This entry covers 18 crystals of space group C2/c. Their effective electron mass and volume per atom come from PBEsol calculations run in VASP.

| crystal | electron mass (mₑ) | volume per atom (Å³) |
|---|---|---|
| CaGe2O5 | 0.3 | 11.4 |
| NbAg3O4 | 2.0 | 14.8 |
| ScInSi2O7 | 0.5 | 11.8 |
| MgGeO3 | 0.3 | 10.9 |
| Sc3GaN4 | 0.3 | 10.8 |
| Li2TaNbO6 | 1.7 | 11.9 |
| ThTi2O6 | 2.8 | 12.0 |
| TaAlO4 | 2.7 | 9.4 |
| Au2GeO2 | 0.7 | 15.6 |
| Na2GeO2 | 0.8 | 16.8 |
| TiSi2O6 | 7.5 | 11.7 |
| Cu2PbO2 | 0.4 | 14.6 |
| GeO2 | 0.5 | 15.7 |
| CsSbO2 | 0.9 | 23.4 |
| Na3BSe3 | 1.3 | 23.1 |
| CaPb2O5 | 0.2 | 15.4 |
| Sc3InN4 | 0.4 | 11.5 |
| Sn2TeO5 | 0.4 | 14.2 |

The volume per atom ranges from 9.4 Å³ for TaAlO4 up to 23.4 Å³ for CsSbO2. Sorting the crystals by volume per atom does not bring any clear order into the effective electron mass. Although the volume per atom is almost the same for ScInSi2O7 and TiSi2O6, at 11.8 Å³ and 11.7 Å³, the effective electron mass differs clearly: 0.5 mₑ against 7.5 mₑ.